# Computed volume per atom and density of states near the Fermi level of selected crystals that contain yttrium

The table lists the volume per atom and density of states near the Fermi level of 6 crystals that contain yttrium, calculated with r2SCAN in the unnamed code.

| crystal | volume per atom (Å³) | DOS within 0.2 eV of the Fermi level (states/eV per atom) |
|---|---|---|
| Y2CuO4 (I4/mmm) | 12.28 | 0.1 |
| YC2 (I4/mmm) | 13.93 | 0.2 |
| YPd2Ge2 (I4/mmm) | 18.21 | 0.5 |
| YS (rock salt) | 21.10 | 0.4 |
| Y3InN (Pm-3m) | 22.26 | 0.4 |
| Y3O (P6_322) | 23.39 | 1.2 |

At the ends of the range of the volume per atom stand Y3O (23.39 Å³) and Y2CuO4 (12.28 Å³). Crystals with a larger volume per atom tend to have a higher density of states near the Fermi level as well, though not without exceptions. One departure from this is found for Y3InN compared with YPd2Ge2. The volume per atom is larger for Y3InN (22.26 Å³ against 18.21 Å³), but the density of states near the Fermi level is lower (0.4 states/eV per atom against 0.5 states/eV per atom).